The following table holds results for 10 crystals of space group P3m1, namely their density, volume per atom and formation energy. These were computed with r2SCAN in the unnamed code.

| crystal | density (g/cm³) | volume per atom (Å³) | formation energy (eV/atom) |
|---|---|---|---|
| K3NaTeSeO8 | 3.39 | 16.60 | -1.518 |
| Zn2Cd2TeS3 | 4.90 | 24.54 | -0.720 |
| ScAlIn4N6 | 5.86 | 14.52 | -0.584 |
| Mg4SiSn3N8 | 4.70 | 13.11 | -0.533 |
| LiGaTe2 | 5.09 | 27.04 | -0.508 |
| AlGaIn4As6 | 5.24 | 26.57 | -0.409 |
| CuAgI2 | 5.68 | 31.05 | -0.350 |
| AlWMoC | 10.12 | 13.07 | -0.068 |
| MgNiCu | 6.16 | 13.17 | 0.153 |
| InSbAsN | 5.97 | 22.63 | 0.305 |

Of the crystals in the table, InSbAsN has the highest formation energy, at 0.305 eV/atom, and K3NaTeSeO8 has the lowest, at -1.518 eV/atom. As a general tendency, the formation energy and the density rise together: crystals whose formation energy is higher usually have a higher density. One exception is LiGaTe2 compared with ScAlIn4N6: its formation energy is higher, -0.508 eV/atom against -0.584 eV/atom, but its density of 5.09 g/cm³ is lower than the 5.86 g/cm³ of ScAlIn4N6. InSbAsN and AlWMoC also depart from the tendency: the formation energy is higher for InSbAsN (0.305 eV/atom) than for AlWMoC (-0.068 eV/atom), whereas the density is lower for InSbAsN (5.97 g/cm³) than for AlWMoC (10.12 g/cm³).